Here I have collected maximum shift of a host atom, defect formation energy and outward shift of the neighbours for 15 point defects in crystals that contain nitrogen. All values were calculated with PBEsol, using VASP.

| crystal | crystal structure | defect | max. shift of a host atom (Å) | defect formation energy (eV) | mean outward shift of neighbours (Å) |
|---|---|---|---|---|---|
| Zr2Ti3N5 | C2/m | N vacancy (next to 2 Ti and 4 Zr), cell of 29 atoms | 0.080 | 3.204 | 0.05 |
| Hf4BN3 | Pm-3m | N vacancy, cell of 31 atoms | 0.080 | 3.909 | 0.08 |
| GaAl3N4 | Pm-3m | Al-on-Ga antisite, cell of 32 atoms | 0.035 | -2.665 | -0.03 |
| ZnSnN2 | P-6m2 | Zn-on-Sn antisite, cell of 32 atoms | 0.145 | 0.651 | 0.03 |
| Ti3CrN4 | P4/mmm | Cr vacancy, cell of 31 atoms | 0.078 | 0.685 | 0.07 |
| Mg2AlIN2 | I-4m2 | N vacancy, cell of 29 atoms | 0.220 | 3.557 | 0.06 |
| Ta2W2MoN5 | P3m1 | N vacancy (site 4 of 5), cell of 39 atoms | 0.117 | 2.019 | -0.01 |
| Hf4CN3 | I4/mmm | Hf vacancy (next to 2 C and 4 N), cell of 31 atoms | 0.113 | 4.353 | 0.08 |
| AlCuBrN | I2_12_12_1 | Cu vacancy, +1.6% biaxial strain in the (001) plane, cell of 31 atoms | 0.091 | 1.222 | 0.07 |
| Mg2SiSnN4 | C2 | Mg-on-Si antisite, cell of 32 atoms | 0.318 | 5.735 | 0.26 |
| Si2GeN4 | Pm | Ge-on-Si antisite (site 3 of 4), cell of 28 atoms | 0.079 | 2.335 | 0.07 |
| Sc3InN4 | I4/mmm | Sc vacancy (site 2 of 2), cell of 31 atoms | 0.125 | 9.478 | 0.12 |
| Al2GaBP3N | Amm2 | Ga vacancy, cell of 31 atoms | 0.518 | 3.032 | 0.28 |
| Al8C3N4 | R-3m | Al-on-C antisite (6-fold site), cell of 45 atoms | 0.251 | 5.325 | 0.25 |
| TaWMo2N4 | P2/m | W-on-Mo antisite (site 1 of 2), cell of 32 atoms | 0.015 | 0.486 | -0.01 |

- The defect formation energy is highest for the Sc vacancy in Sc3InN4, with 9.478 eV, and lowest for the Al-on-Ga antisite in GaAl3N4, with -2.665 eV.
- In most pairs of crystals, the one with the higher defect formation energy also has the larger outward shift of the neighbours.
- For the Hf vacancy in Hf4CN3 and the Ga vacancy in Al2GaBP3N the order is different: the Hf vacancy in Hf4CN3 has the higher defect formation energy (4.353 eV versus 3.032 eV), while its outward shift of the neighbours (0.08 Å) is smaller than that of the Ga vacancy in Al2GaBP3N (0.28 Å).
- Comparing the N vacancy in Zr2Ti3N5 with the Cr vacancy in Ti3CrN4 gives one more exception. The outward shift of the neighbours of the N vacancy in Zr2Ti3N5 is smaller than that of the Cr vacancy in Ti3CrN4 (0.05 Å and 0.07 Å), even though the N vacancy in Zr2Ti3N5 has the higher defect formation energy (3.204 eV and 0.685 eV).

The energies listed are for neutral defects, where atoms are exchanged with the pure elements.